## Crystals that contain copper: density, maximum zone-centre phonon frequency without LO shift, mean nearest-neighbour distance and minimum optical phonon frequency

We calculated the density, maximum zone-centre phonon frequency without LO shift, mean nearest-neighbour distance and minimum optical phonon frequency of 8 crystals that contain copper. The method was PET-MAD-S 1.6. The calculations ran in UPET.

```
crystal    structure  density (g/cm³)  max. phonon at Γ, no LO shift (cm⁻¹)  mean nearest-neighbour distance (Å)  min. optical phonon at Γ (cm⁻¹)
Cd3Cu5          Pmm2             9.07                                215.17                                 2.63                             52.1
CuAuSn2         Imm2             9.91                                220.71                                 2.65                             41.0
CuSbS2          C2/m             5.48                                285.26                                 2.55                           −110.9
Cu2GeSe2S       Imm2             5.26                                299.41                                 2.31                             59.9
Ga2CuAuS4        I-4             5.52                                356.38                                 2.32                            −29.2
Al6Cu3Pt          Pm             6.07                                392.56                                 2.46                            105.7
Cu3SbS4        I-43m             5.20                                414.79                                 2.48                            −88.2
Na6LiCuS4       C2/m             2.08                                483.80                                 2.49                             30.4
```

No crystal in the table has a density above that of CuAuSn2, which is 9.91 g/cm³. No crystal has one below that of Na6LiCuS4, which is 2.08 g/cm³. As a rule, a higher density goes with a lower maximum zone-centre phonon frequency without LO shift in this table. The tendency does not hold for Al6Cu3Pt and CuSbS2. The density of Al6Cu3Pt is 6.07 g/cm³, that of CuSbS2 is 5.48 g/cm³. The maximum zone-centre phonon frequency without LO shift of Al6Cu3Pt is 392.56 cm⁻¹, that of CuSbS2 is 285.26 cm⁻¹, so it is higher for Al6Cu3Pt. Check the phonon table for negative frequencies. Each one stands for an imaginary frequency. Their presence means that this form of the structure is not stable. Calculations of this kind do not show whether all of these crystals can be made. Some of them exist only on paper.